Here we look at 9 crystals that contain aluminium. For each one, SevenNet-l3i5 calculations in SevenNet 0.13.0 gave the bulk modulus, Debye temperature, density and longitudinal speed of sound shown in the table.

| crystal | structure | bulk modulus (GPa) | elastic Debye temperature (K) | density (g/cm³) | longitudinal speed of sound (km/s) |
|---|---|---|---|---|---|
| Y6Al2C | Fm-3m | 55.44 | 231.6 | 4.4 | 4.26 |
| Y6Al2O | Fm-3m | 56.70 | 238.7 | 4.6 | 4.25 |
| Al2GaIn5P8 | Fmm2 | 63.58 | 349.5 | 4.0 | 5.31 |
| AlW3MoS8 | R3m | 89.60 | 264.7 | 6.6 | 4.40 |
| Y4AlGaN6 | Cm | 113.58 | 377.0 | 4.7 | 5.88 |
| Y3AlN4 | Pm | 121.36 | 415.5 | 4.6 | 6.29 |
| Y2AlRe2Sb | Amm2 | 127.01 | 253.2 | 9.1 | 4.45 |
| V12AlSn3 | Fm-3 | 155.89 | 315.2 | 6.9 | 5.45 |
| AlGa3Cu4O8 | C2/m | 157.32 | 475.6 | 5.8 | 6.37 |

The density ranges from 4.0 g/cm³ for Al2GaIn5P8 up to 9.1 g/cm³ for Y2AlRe2Sb. Crystals with a higher density mostly have a higher bulk modulus as well. An exception is AlW3MoS8: its density is higher than that of Y3AlN4 (6.6 g/cm³ against 4.6 g/cm³), yet its bulk modulus is lower (89.60 GPa against 121.36 GPa).